This table holds calculated elastic constant C12, Debye temperature and shear modulus for 8 crystals that contain germanium. The method is PBEsol, and the program is the unnamed code. Not all of these crystals are necessarily makeable, which these calculations cannot show. Some exist only on paper.

```
crystal,structure,C12 (GPa),elastic Debye temperature (K),shear modulus (GPa)
BaGe2PbO6,P4/mmm,118.28,538.83,114.8
ThOs2Ge2,I4/mmm,134.33,302.50,79.2
Zr4PdPt3Ge4,P-43m,123.48,317.82,63.3
Si2Ge2SnC,P3m1,53.45,427.77,57.5
CoGe,CsCl type,153.94,285.17,34.1
Ga2GeTe,I-42d,38.28,263.90,30.2
GeO2,P3_221,21.83,329.38,24.2
Cs4ZrGeCl12,R-3m,7.26,140.44,6.0
```

Crystals with a higher elastic constant C12 mostly have a higher shear modulus as well. CoGe and BaGe2PbO6 break the pattern. The elastic constant C12 of CoGe is higher (153.94 GPa against 118.28 GPa), but its shear modulus is lower (34.1 GPa against 114.8 GPa). The shear modulus is highest for BaGe2PbO6, at 114.8 GPa, and lowest for Cs4ZrGeCl12, at 6.0 GPa.